**Computed mean nearest-neighbour distance and surface energy of films with (11-20) faces**

The data cover 10 films with (11-20) faces. For each one the table gives the mean nearest-neighbour distance and surface energy. We calculated them with SevenNet-0, using SevenNet 0.13.0.

| crystal | crystal structure | film | mean nearest-neighbour distance (Å) | surface energy (J/m²) |
|---|---|---|---|---|
| MgZnCdO3(11-20) | P3m1 | 6.3 Å | 2.0021 | 1.15 |
| LiNbO3(11-20) | R3c | 7.8 Å | 1.8976 | 0.95 |
| CoPtO2(11-20) | R-3m | 4.2 Å | 1.9195 | 0.72 |
| AlInAsP(11-20) | R3m | 6.1 Å | 2.4185 | 0.58 |
| Sr2SO(11-20) | R-3m | 3.9 Å | 2.4602 | 0.50 |
| AlInAs2(11-20) | R3m | 10.4 Å | 2.5094 | 0.45 |
| LiCuS(11-20) | P6_3/mmc | 5.8 Å | 2.2821 | 0.43 |
| Al2InSb2As(11-20) | P3m1 | 8.7 Å | 2.6035 | 0.35 |
| GaInSbP(11-20) | P3m1 | 8.4 Å | 2.5276 | 0.24 |
| ZnHgS2(11-20) | P3m1 | 5.9 Å | 2.3607 | 0.21 |

In most cases, the mean nearest-neighbour distance is smaller where the surface energy is higher. This is a tendency, not a rule. The trend does not hold for AlInAs2(11-20) and ZnHgS2(11-20). Surface energy: 0.45 J/m² for AlInAs2(11-20), 0.21 J/m² for ZnHgS2(11-20). Mean nearest-neighbour distance: 2.5094 Å for AlInAs2(11-20), 2.3607 Å for ZnHgS2(11-20). So AlInAs2(11-20) has the higher surface energy, but its mean nearest-neighbour distance is larger.

The surface energy is highest for MgZnCdO3(11-20) and lowest for ZnHgS2(11-20). The values are 1.15 J/m² and 0.21 J/m². Of the crystals listed, 4 contain oxygen. On average their surface energy is 0.83 J/m². The other crystals average 0.38 J/m².